**Computed substitution energy, change in volume per atom and distance to the site's neighbours of boron-doped crystals**

This table collects calculated substitution energy, change in volume per atom and distance to the site's neighbours for 13 boron-doped crystals. The method throughout is PET-OMAD-S, and the program is UPET.

\begin{tabular}{lrrrrr}
\hline
crystal & crystal structure & defect & substitution energy (eV) & change in volume (\%) & mean distance to neighbours (Å) \\
\hline
Si2Ge2SnC & P3m1 & B-doped, cell of 24 atoms & -0.7 & 0.86 & 1.97 \\
Si3Ge2C & P3m1 & B-doped, cell of 24 atoms & -0.1 & -4.03 & 1.63 \\
ZrVC2 & P4/mmm & B-doped, cell of 32 atoms & 0.1 & 0.44 & 2.26 \\
Zr2NbMoC4 & C2/m & B-doped, cell of 32 atoms & 0.2 & 0.58 & 2.30 \\
Si5Sn & P3m1 & B-doped, cell of 36 atoms & 0.3 & -2.36 & 2.23 \\
MoSi5C6 & Cm & B-doped, cell of 36 atoms & 0.6 & 0.73 & 2.04 \\
SiGe5C6 & P31m & B-doped, cell of 36 atoms & 0.7 & 1.09 & 1.98 \\
Si4GeSn2C5 & Cm & B-doped, cell of 36 atoms & 0.9 & -2.10 & 1.72 \\
TaSi3C4 & P3m1 & B-doped, cell of 32 atoms & 1.0 & 1.37 & 1.94 \\
ZrTi2C3 & P-3m1 & B-doped, cell of 24 atoms & 1.3 & 0.98 & 2.28 \\
Ge2Sn & P3m1 & B-doped, cell of 24 atoms & 1.3 & -4.30 & 2.19 \\
Si4SnC5 & R3m & B-doped, cell of 30 atoms & 1.5 & 1.38 & 1.96 \\
Al & P6\_3/mmc & B-doped, +2\% biaxial strain in the (0001) plane, cell of 36 atoms & 1.8 & 0.12 & 2.95 \\
\hline
\end{tabular}

For these crystals the substitution energy and the change in volume per atom appear unrelated, at least in any way that is clear from the table. The substitution energy ranges from -0.7 eV for B-doped Si2Ge2SnC to 1.8 eV for B-doped Al. These energies describe neutral defects, where atoms are exchanged with the pure elements.